Given below are band gaps of 11 crystals with the cubic perovskite structure, as calculated with HSE06 using VASP 6.6.1. A separate PBEsol relaxation preceded these calculations. The mean atomic mass is not a calculated result. It follows from the formula.

```
crystal,mean atomic mass (u),band gap (eV)
CsSrF3,55.5,8.46
CsCdF3,60.5,5.44
LaAlO3,42.8,4.89
HfPbO3,86.7,3.52
CsCdCl3,70.3,3.20
NaNbO3,32.8,2.99
CsCdBr3,97.0,1.96
KBiO3,59.2,0.00
SrPbO3,68.6,0.00
KCoF3,31.0,0.00
VPbO3,61.2,0.00
```

The band gap and the mean atomic mass vary independently of each other in this set, as far as can be seen.